Table of maximum shift of a host atom, density of states near the Fermi level and outward shift of the neighbours for titanium vacancies in crystals that contain aluminium

Each row gives the calculated maximum shift of a host atom, density of states near the Fermi level and outward shift of the neighbours for one of 10 titanium vacancies in crystals that contain aluminium. The calculations used r2SCAN, run in VASP.

| crystal | crystal structure | defect | max. shift of a host atom (Å) | DOS within 0.4 eV of the Fermi level (states/eV per atom) | mean outward shift of neighbours (Å) |
|---|---|---|---|---|---|
| TiAl3 | C2/m | Ti vacancy, cell of 23 atoms | 0.06 | 0.578 | 0.00 |
| TiTa3Al2C2 | P3m1 | Ti vacancy, cell of 31 atoms | 0.07 | 0.302 | 0.07 |
| Ti2AlN | P6_3/mmc | Ti vacancy, cell of 31 atoms | 0.08 | 0.413 | 0.08 |
| Ti3Al8Mo | Amm2 | Ti vacancy (site 3 of 3), cell of 35 atoms | 0.08 | 0.446 | -0.04 |
| Ti3NbAl2C2 | P3m1 | Ti vacancy (site 2 of 3), cell of 31 atoms | 0.09 | 0.539 | 0.09 |
| TiNbAlC | P-6m2 | Ti vacancy, cell of 31 atoms | 0.09 | 0.335 | 0.09 |
| Ti2TaNbAl12 | Pmmm | Ti vacancy, cell of 31 atoms | 0.11 | 0.307 | -0.01 |
| TiTaAl6 | P4/mmm | Ti vacancy, cell of 31 atoms | 0.11 | 0.289 | -0.01 |
| TiAl6W | Cmmm | Ti vacancy, cell of 31 atoms | 0.12 | 0.293 | -0.01 |
| TiAl2 | Pmmn | Ti vacancy, cell of 23 atoms | 0.21 | 0.660 | -0.05 |

No crystal in the table exceeds the density of states near the Fermi level of the Ti vacancy in TiAl2, which is 0.660 states/eV per atom. None falls below that of the Ti vacancy in TiTaAl6, which is 0.289 states/eV per atom. Within this set, the maximum shift of a host atom does not follow the density of states near the Fermi level in any recognizable way. The 3 crystals that contain tantalum have a mean density of states near the Fermi level of 0.299 states/eV per atom, against 0.466 states/eV per atom for the others.